**Calculated elastic constant C44 and shear modulus for crystals of space group P3m1**

The table lists the elastic constant C44 and shear modulus of 10 crystals of space group P3m1. We calculate all values with PET-OMat-S in UPET 0.3.1.

| crystal | C44 (GPa) | shear modulus (GPa) |
|---|---|---|
| CoCuPdSn | 29.29 | 12 |
| GaIn2BBi4 | 14.20 | 14 |
| ZnCd3SeS3 | 16.68 | 19 |
| VGaSiC | 23.45 | 19 |
| ZnSnAs2 | 19.63 | 25 |
| Si5C | 58.62 | 61 |
| Ta3MoN2 | 40.45 | 65 |
| Al2Co5Cu | 77.49 | 79 |
| NiIrRu2 | 98.70 | 131 |
| NbMoCN | 189.72 | 168 |

Most crystals follow one pattern here: the higher the elastic constant C44, the higher the shear modulus. The trend breaks for CoCuPdSn and ZnCd3SeS3. Although the elastic constant C44 of CoCuPdSn is higher (29.29 GPa, compared with 16.68 GPa for ZnCd3SeS3), the shear modulus of CoCuPdSn is lower (12 GPa, compared with 19 GPa). Of all the crystals here, NbMoCN shows the highest shear modulus, at 168 GPa, while CoCuPdSn shows the lowest shear modulus, at 12 GPa.